## Crystals that contain fluorine compared by formation energy, elastic constant C12 and transverse speed of sound

The following table gives calculated values of formation energy, elastic constant C12 and transverse speed of sound for 11 crystals that contain fluorine. All values were obtained with PBE in VASP. A calculation of this type says nothing about whether a given crystal can be made, and some of those listed here exist only on paper.

```
crystal,formation energy (eV/atom),C12 (GPa),transverse speed of sound (km/s)
NaMnF3 (cubic perovskite),-2.4352,39.2,2.67
RbKGeF6 (P3m1),-2.7390,15.7,1.48
CsTlF3 (cubic perovskite),-2.1920,26.8,1.62
SrCa2F6 (I4/mmm),-3.9216,61.2,3.16
Cs2GaAgF6 (Fm-3m),-2.4304,37.2,1.42
CaPbF4 (R-3m),-3.1415,54.9,2.16
BaCeO2F2 (R3m),-3.4912,88.1,2.23
KYF4 (R-3m),-3.7130,45.0,2.78
Pb2BrClF2 (P4mm),-1.7645,34.4,1.44
CsPbF3 (cubic perovskite),-2.5302,18.9,1.72
Ag2ClF (P4/mmm),-0.6811,41.8,1.00
```

As a rule, though with some exceptions, the crystals with a higher transverse speed of sound are those with a lower formation energy. NaMnF3 departs from this tendency. Its transverse speed of sound is higher than that of RbKGeF6 (2.67 km/s against 1.48 km/s), yet its formation energy is higher (-2.4352 eV/atom against -2.7390 eV/atom). At the extremes of the table are Ag2ClF, whose formation energy of -0.6811 eV/atom is the highest formation energy listed, and SrCa2F6, whose formation energy of -3.9216 eV/atom is the lowest formation energy.